# Calculated values: Fermi velocity, mean nearest-neighbour distance and density of states near the Fermi level of crystals that contain gold

Below are 12 crystals that contain gold with their Fermi velocity, mean nearest-neighbour distance and density of states near the Fermi level. The values come from calculations with WC, run in SIESTA 5.4.2. The mean atomic mass comes from the chemical formula, not from the calculations.

<table>
<tr><th>crystal</th><th>mean atomic mass (u)</th><th>mean Fermi velocity (×10⁵ m/s)</th><th>mean nearest-neighbour distance (Å)</th><th>DOS within 0.2 eV of the Fermi level (states/eV per atom)</th></tr>
<tr><td>CuAuO2 (R-3m)</td><td>73</td><td>3.3</td><td>1.890</td><td>0.5</td></tr>
<tr><td>NiAuO2 (R-3m)</td><td>72</td><td>2.8</td><td>1.977</td><td>0.5</td></tr>
<tr><td>NiAu (CsCl type)</td><td>128</td><td>2.3</td><td>2.618</td><td>1.4</td></tr>
<tr><td>NiAuSnSb (P3m1)</td><td>124</td><td>7.1</td><td>2.637</td><td>0.4</td></tr>
<tr><td>ZnAu (CsCl type)</td><td>131</td><td>15.0</td><td>2.718</td><td>0.2</td></tr>
<tr><td>CuAuTe2 (R-3m)</td><td>129</td><td>8.5</td><td>2.759</td><td>0.5</td></tr>
<tr><td>InAuPdSb (P3m1)</td><td>135</td><td>8.4</td><td>2.761</td><td>0.4</td></tr>
<tr><td>MgAu (CsCl type)</td><td>111</td><td>13.3</td><td>2.831</td><td>0.3</td></tr>
<tr><td>In2Au (antifluorite)</td><td>142</td><td>11.6</td><td>2.850</td><td>0.3</td></tr>
<tr><td>Ag3Au (P-6m2)</td><td>130</td><td>13.2</td><td>2.870</td><td>0.3</td></tr>
<tr><td>InAuSn2 (P-3m1)</td><td>137</td><td>9.4</td><td>2.880</td><td>0.4</td></tr>
<tr><td>CuAu2Bi (Heusler)</td><td>167</td><td>8.1</td><td>2.899</td><td>0.5</td></tr>
</table>

The mean nearest-neighbour distance and the mean atomic mass tend to go together. A larger mean nearest-neighbour distance usually comes with a higher mean atomic mass. This does not hold for MgAu and ZnAu. MgAu has the larger mean nearest-neighbour distance of the two, 2.831 Å against 2.718 Å. Its mean atomic mass of 111 u is lower than the 131 u of ZnAu. Ag3Au against InAuPdSb is a further exception. For Ag3Au the mean nearest-neighbour distance is 2.870 Å, for InAuPdSb it is 2.761 Å, so Ag3Au has the larger mean nearest-neighbour distance. The mean atomic mass of Ag3Au is 130 u, which is lower than 135 u. CuAu2Bi has the largest mean nearest-neighbour distance in the table, 2.899 Å. CuAuO2 has the smallest mean nearest-neighbour distance, 1.890 Å.